### Calculated densities of states near the Fermi level for crystals of three elements

For this part of the report we calculated the densities of states near the Fermi level of 9 crystals of three elements using LDA in PySCF, and the results are collected in the table. All crystal structures come from an earlier relaxation with PBE+D3(BJ). The mean atomic mass column is simply worked out from each formula.

| crystal | DOS within 0.2 eV of the Fermi level (states/eV per atom) | mean atomic mass (u) |
|---|---|---|
| Nb2CS2 (P-3m1) | 0.25 | 52.4 |
| SnTeS (P-6m2) | 0.43 | 92.8 |
| TaMoS4 (Pm) | 0.43 | 67.5 |
| TaSnS4 (P-6m2) | 0.45 | 71.3 |
| MoSnS4 (Cm) | 0.35 | 57.1 |
| Ti3Se5S (P3m1) | 0.31 | 63.4 |
| ReSeS (P-6m2) | 0.81 | 99.1 |
| GeSeS (P-3m1) | 0.22 | 61.2 |
| TaWSe4 (P-6m2) | 0.41 | 113.4 |

- In general, the mean atomic mass and the density of states near the Fermi level go up together, although not in every case.
- TaWSe4 and TaSnS4 depart from this pattern. The mean atomic mass is higher for TaWSe4 (113.4 u) than for TaSnS4 (71.3 u), yet the density of states near the Fermi level of TaWSe4, at 0.41 states/eV per atom, is lower than the 0.45 states/eV per atom found for TaSnS4.
- Of all the crystals in the table, ReSeS has the highest density of states near the Fermi level (0.81 states/eV per atom) and GeSeS the lowest (0.22 states/eV per atom).